### Defect formation energy, density of states near the Fermi level and maximum shift of a host atom for hydrogen interstitials

The defect formation energy, density of states near the Fermi level and maximum shift of a host atom below were calculated for 13 hydrogen interstitials with r2SCAN, using the unnamed plane-wave code.

```
crystal   crystal structure                                                                      defect  defect formation energy (eV)  DOS within 0.4 eV of the Fermi level (states/eV per atom)  max. shift of a host atom (Å)
NbN                 WC type  H interstitial, −0.8% biaxial strain in the (0001) plane, cell of 37 atoms                           0.8                                                       0.07                            0.1
TaV2            cubic Laves                                            H interstitial, cell of 25 atoms                          −0.8                                                       1.23                            0.1
Hf2Au                I4/mmm  H interstitial, −0.75% biaxial strain in the (001) plane, cell of 28 atoms                          −0.5                                                       0.44                            0.1
PaN               rock salt                                            H interstitial, cell of 33 atoms                           0.6                                                       0.67                            0.1
Zr2SiC               Pmc2_1                                            H interstitial, cell of 33 atoms                           0.2                                                       0.30                            0.1
ScN               rock salt                                            H interstitial, cell of 33 atoms                           1.1                                                       0.07                            0.1
Li7Mg                 P-6m2                                            H interstitial, cell of 49 atoms                          −0.4                                                       0.40                            0.1
ZrN               rock salt                                            H interstitial, cell of 33 atoms                           1.4                                                       0.30                            0.1
W3MoSi8                C2/m                                            H interstitial, cell of 37 atoms                           1.5                                                       0.11                            0.1
TiNbSiGe                 Cm                                            H interstitial, cell of 33 atoms                           0.8                                                       0.44                            0.3
IrO2               I4_1/amd                                            H interstitial, cell of 31 atoms                          −0.3                                                       0.47                            0.3
SiSn                   Ama2                                            H interstitial, cell of 49 atoms                           0.4                                                       0.33                            0.3
Ge3Sn                  P3m1                                            H interstitial, cell of 37 atoms                           1.2                                                       0.13                            0.4
```

Crystals with a higher density of states near the Fermi level mostly have a lower defect formation energy. The H interstitial in PaN and the H interstitial in Li7Mg break the pattern. The density of states near the Fermi level of the H interstitial in PaN is higher (0.67 states/eV per atom against 0.40 states/eV per atom), but its defect formation energy is higher (0.6 eV against −0.4 eV). Neutral defects only. The energies assume atoms are exchanged with the pure elements.